## Computed defect formation energy, outward shift of the neighbours and maximum shift of a host atom of point defects in crystals that contain tantalum

This table covers 14 point defects in crystals that contain tantalum. Their defect formation energy, outward shift of the neighbours and maximum shift of a host atom were obtained from calculations with PET-MAD-S 1.6 in UPET.

```
crystal,crystal structure,defect,defect formation energy (eV),mean outward shift of neighbours (Å),max. shift of a host atom (Å)
TaNbC,P3m1,"Ta-on-Nb antisite, cell of 27 atoms",-0.1,-0.01,0.01
Zr2TaNbN4,P-6m2,"Ta-on-Nb antisite, cell of 32 atoms",0.0,-0.02,0.02
TaW2MoN4,P3m1,"Mo-on-W antisite (site 1 of 2), cell of 32 atoms",-0.3,0.01,0.02
TiTaWN3,P-6,"W-on-Ta antisite, cell of 36 atoms",1.6,-0.02,0.02
Ti3TaSi4,Pmmm,"Ti-on-Ta antisite, cell of 32 atoms",-0.7,-0.02,0.04
Ta3CN2,P-6m2,"C vacancy, cell of 23 atoms",2.1,0.04,0.04
TaWMoSi6,Cm,"Ta-on-Si antisite (next to 3 Mo, 5 Si and 2 Ta), cell of 27 atoms",1.7,0.05,0.07
TaNbN2,Pm,"N vacancy (next to 5 Ta), cell of 23 atoms",2.8,-0.01,0.08
Hf2TaC3,P-3m1,"Hf vacancy, cell of 23 atoms",7.7,0.05,0.09
Ta5NbN6,P-6,"Ta vacancy (site 2 of 4), cell of 35 atoms",3.5,0.09,0.11
TaW2Mo2N5,P-6m2,"Mo vacancy, cell of 39 atoms",-1.1,0.04,0.13
TaCoSb,half-Heusler,"Ta vacancy, cell of 23 atoms",-2.7,0.14,0.14
TaSn2,I4/mcm,"Sn-on-Ta antisite, cell of 24 atoms",0.7,0.11,0.16
TaNbSe2S2,–,"Ta vacancy, sheet, cell of 35 atoms",3.6,-0.01,0.30
```

The table shows no clear relation between the maximum shift of a host atom and the defect formation energy. Averaged over the 3 crystals that contain carbon, the defect formation energy is 3.2 eV, compared with 0.8 eV for the remaining entries.